# Density of states near the Fermi level and maximum shift of a host atom of point defects in crystals that contain gold, calculated values

The table lists the density of states near the Fermi level and maximum shift of a host atom of 17 point defects in crystals that contain gold, calculated with r2SCAN in the unnamed code.

| crystal | crystal structure | defect | DOS within 0.4 eV of the Fermi level (states/eV per atom) | max. shift of a host atom (Å) |
|---|---|---|---|---|
| ThAu2 | P6/mmm | Au-on-Th antisite, cell of 36 atoms | 0.63 | 0.17 |
| Th3Au4 | R-3 | Au interstitial, cell of 29 atoms | 0.76 | 0.76 |
| SrAu5 | P6/mmm | Sr vacancy, cell of 53 atoms | 0.31 | 0.19 |
| SrGa2Au2 | P4/nmm | C interstitial, cell of 31 atoms | 0.37 | 0.46 |
| AuO | C2/c | Au vacancy (next to 4 O), cell of 31 atoms | 0.30 | 0.53 |
| CoAuSi2 | Pmn2_1 | Si-on-Au antisite, cell of 32 atoms | 0.37 | 0.37 |
| Au | hcp | B interstitial, cell of 37 atoms | 0.26 | 0.11 |
| AuPtSn8 | C222 | Au-on-Sn antisite (site 2 of 2), cell of 30 atoms | 0.39 | 0.24 |
| Cu8Ag3AuSn4 | Cm | Ag-on-Cu antisite (site 6 of 6), cell of 32 atoms | 0.27 | 0.14 |
| Mg4Ag3Au | Im-3m | Mg-on-Au antisite, cell of 64 atoms | 0.27 | 0.11 |
| AuSn4 | C2/c | O interstitial, cell of 31 atoms | 0.37 | 0.44 |
| LaCuAuGe2 | I-4m2 | La interstitial, cell of 26 atoms | 0.30 | 2.58 |
| In4Au | I4/mmm | In vacancy (12-fold site), cell of 24 atoms | 0.40 | 0.21 |
| CaAl8Au4Si | P4mm | Au vacancy (site 3 of 4), cell of 27 atoms | 0.27 | 0.12 |
| CuAu | WC type | H interstitial, cell of 37 atoms | 0.27 | 0.14 |
| NaAu2 | I4_1/amd | Au-on-Na antisite, −0.5% biaxial strain in the (001) plane, cell of 24 atoms | 0.25 | 0.11 |
| In2Ag3Au3 | Pmm2 | Ag vacancy (site 1 of 3), cell of 31 atoms | 0.28 | 0.13 |

- Separating the 3 crystals that contain copper from the rest gives a mean maximum shift of a host atom of 0.95 Å for this group and 0.28 Å for the remainder.
- A larger maximum shift of a host atom is, in most cases, accompanied by a higher density of states near the Fermi level.
- Compared with the Au-on-Th antisite in ThAu2, the La interstitial in LaCuAuGe2 has a larger maximum shift of a host atom (2.58 Å against 0.17 Å) but a lower density of states near the Fermi level (0.30 states/eV per atom against 0.63 states/eV per atom), contrary to the trend.
- The comparison of the Au vacancy in AuO with the In vacancy in In4Au gives another counterexample. Of the two, the Au vacancy in AuO has the larger maximum shift of a host atom, 0.53 Å against 0.21 Å. Its density of states near the Fermi level, however, is lower than that of the In vacancy in In4Au, 0.30 states/eV per atom against 0.40 states/eV per atom.